Scandium vacancies: maximum shift of a host atom, defect formation energy and density of states near the Fermi level

Below are 10 scandium vacancies with their maximum shift of a host atom, defect formation energy and density of states near the Fermi level, each calculated with PBEsol using VASP.

```
crystal,crystal structure,defect,max. shift of a host atom (Å),defect formation energy (eV),DOS within 0.4 eV of the Fermi level (states/eV per atom)
ScAl3,Cu3Au type,"Sc vacancy, cell of 31 atoms",0.065,2.55,0.35
ScSn3,P6_3/mmc,"Sc vacancy, cell of 23 atoms",0.071,1.47,0.56
ScTaInC,P6_3mc,"Sc vacancy, +0.8% biaxial strain in the (0001) plane, cell of 31 atoms",0.091,4.74,0.43
Sc6AlGaC2,P4/mmm,"Sc vacancy (site 1 of 3), cell of 29 atoms",0.113,4.58,0.50
Sc3In,Cu3Au type,"Sc vacancy, cell of 31 atoms",0.115,1.38,1.37
ScRuB,P-62m,"Sc vacancy, cell of 26 atoms",0.230,4.99,0.62
Sc2BC2,I4/mmm,"Sc vacancy, cell of 24 atoms",0.268,5.42,0.36
Sr2Sc2As2C,P-6m2,"Sc vacancy (6-fold site), cell of 27 atoms",0.295,4.12,0.55
Sc4CCl4O,–,"Sc vacancy (next to 1 C, 3 Cl and 2 O), sheet, cell of 19 atoms",0.353,2.86,0.20
Li2ScAg2,C2/m,"Sc vacancy, cell of 29 atoms",0.507,0.96,0.50
```

No clear trend links density of states near the Fermi level and defect formation energy across these crystals. Mean defect formation energy: 4.34 eV for the 5 crystals that contain carbon, 2.27 eV for the rest. The defect formation energy ranges from 0.96 eV for the Sc vacancy in Li2ScAg2 to 5.42 eV for the Sc vacancy in Sc2BC2. Each defect is neutral, and its energy assumes that atoms are exchanged with the pure elements.